# Crystals of space group P3m1 that contain selenium compared by band gap, minimum optical phonon frequency and lattice parameter a

The table below lists the band gap, minimum optical phonon frequency and lattice parameter a of 9 crystals of space group P3m1 that contain selenium, as calculated with PBEsol in VASP 6.6.1.

```
crystal       band gap (eV)  min. optical phonon at Γ (cm⁻¹)  a (Å)
Mg4Hg2Te3Se3           0.00                               18   4.43
Cd3HgSe4               0.00                               21   4.32
Ni2SeS                 0.00                               50   3.63
GeSnSeS                0.00                               52   3.78
ZnCd3Te2Se2            0.22                               26   4.37
Zn5Hg3SeS7             0.27                               18   3.93
CaZnCdSe3              0.91                               19   4.26
BeSnSeS                0.95                               52   3.58
Be3HgSeS3              1.14                               39   3.61
```

Separating out the 5 crystals that contain sulfur gives a mean minimum optical phonon frequency of 42 cm⁻¹ for this group and 21 cm⁻¹ for the others. Crystals with a larger lattice parameter a tend, on the whole, to have a lower minimum optical phonon frequency. ZnCd3Te2Se2 departs from this trend. Its lattice parameter a is larger than that of Zn5Hg3SeS7 (4.37 Å against 3.93 Å), yet its minimum optical phonon frequency is higher (26 cm⁻¹ against 18 cm⁻¹). Another such case is that of GeSnSeS and Be3HgSeS3. The lattice parameter a of GeSnSeS, 3.78 Å, is larger than that of Be3HgSeS3, 3.61 Å, whereas the minimum optical phonon frequency of GeSnSeS (52 cm⁻¹) is higher than that of Be3HgSeS3 (39 cm⁻¹).